Here are 12 crystals that contain indium with their minimum direct gap and effective electron mass, calculated with optB88-vdW using VASP. All structures had been relaxed beforehand with r2SCAN. Only the mean atomic mass is not a result of the calculations, since it follows from the formula.

```
crystal,structure,minimum direct gap (eV),electron mass (mₑ),mean atomic mass (u)
Rb2NaInF6,Fm-3m,5.601,0.58,42.3
ScInO3,Cm,2.577,0.34,41.6
In2SiGeO7,Cm,2.575,0.31,40.2
Li2GaInS4,I-4,2.534,0.33,40.8
Na2GaInS4,I-4,2.232,0.28,44.8
K2GaInS4,I-4,2.160,0.34,48.9
NbIn2SbO8,Cm,2.111,0.37,47.7
Rb2InAgF6,Fm-3m,1.698,0.45,50.8
YScIn2N4,I-4m2,1.258,0.19,52.4
AlIn2N3,Immm,1.109,0.14,49.8
Ga2InP3,P3m1,0.843,0.08,57.9
AlIn3N4,Pm,0.406,0.08,53.4
```

Where the minimum direct gap is larger, the effective electron mass tends to be larger too. In2SiGeO7 doesn't follow this. Its minimum direct gap is larger than that of Rb2InAgF6 (2.575 eV against 1.698 eV), yet its effective electron mass, 0.31 mₑ, is smaller than the 0.45 mₑ of Rb2InAgF6. On average, the effective electron mass is 0.14 mₑ for the 3 crystals that contain nitrogen and 0.34 mₑ for the others. The series Li2GaInS4 0.33 mₑ, Na2GaInS4 0.28 mₑ, K2GaInS4 0.34 mₑ replaces one element by the next one down its group, and the effective electron mass goes up at some steps and down at others.